## Outward shift of the neighbours, gap between filled and empty levels and defect formation energy of oxygen vacancies in crystals that contain oxygen

The table lists 8 oxygen vacancies in crystals that contain oxygen together with their outward shift of the neighbours, gap between filled and empty levels and defect formation energy, as calculated with PBEsol in the unnamed plane-wave code.

<table>
<tr><th>crystal</th><th>crystal structure</th><th>defect</th><th>mean outward shift of neighbours (Å)</th><th>gap between filled and empty levels (eV)</th><th>defect formation energy (eV)</th></tr>
<tr><td>Ti2SiGeO8</td><td>C2</td><td>O vacancy (site 1 of 4), cell of 23 atoms</td><td>−0.29</td><td>3.29</td><td>3.677</td></tr>
<tr><td>MgIn2O4</td><td>spinel</td><td>O vacancy, cell of 27 atoms</td><td>0.01</td><td>0.86</td><td>4.366</td></tr>
<tr><td>La2Ti2O7</td><td>Cmc2_1</td><td>O vacancy (site 3 of 7), cell of 43 atoms</td><td>0.07</td><td>0.00</td><td>5.504</td></tr>
<tr><td>BaAl2B2O7</td><td>R32</td><td>O vacancy (2-fold site), cell of 47 atoms</td><td>−0.32</td><td>3.49</td><td>5.512</td></tr>
<tr><td>SiO2</td><td>C2</td><td>O vacancy (site 2 of 5), cell of 35 atoms</td><td>−0.21</td><td>4.68</td><td>5.529</td></tr>
<tr><td>SrSc2ZrO6</td><td>Pmc2_1</td><td>O vacancy (site 4 of 4), cell of 39 atoms</td><td>0.02</td><td>0.79</td><td>5.960</td></tr>
<tr><td>Sr3TaAl3Si2O14</td><td>P321</td><td>O vacancy (next to 1 Al and 1 Ta), cell of 45 atoms</td><td>−0.08</td><td>2.03</td><td>6.170</td></tr>
<tr><td>La5YO9</td><td>Cm</td><td>O vacancy (site 4 of 9), cell of 44 atoms</td><td>0.10</td><td>0.46</td><td>6.495</td></tr>
</table>

The outward shift of the neighbours ranges from −0.32 Å for the O vacancy in BaAl2B2O7 up to 0.10 Å for the O vacancy in La5YO9. As a rough rule here, the larger the outward shift of the neighbours, the smaller the gap between filled and empty levels. The O vacancy in SiO2 and the O vacancy in Ti2SiGeO8 go against this. The outward shift of the neighbours of the O vacancy in SiO2 is larger (−0.21 Å versus −0.29 Å), but its gap between filled and empty levels, 4.68 eV, is larger than the 3.29 eV of the O vacancy in Ti2SiGeO8. The mean outward shift of the neighbours is −0.19 Å among the 3 crystals that contain silicon and −0.02 Å among those that don't. All defects here are neutral. Their energies refer to atoms exchanged with the pure elements.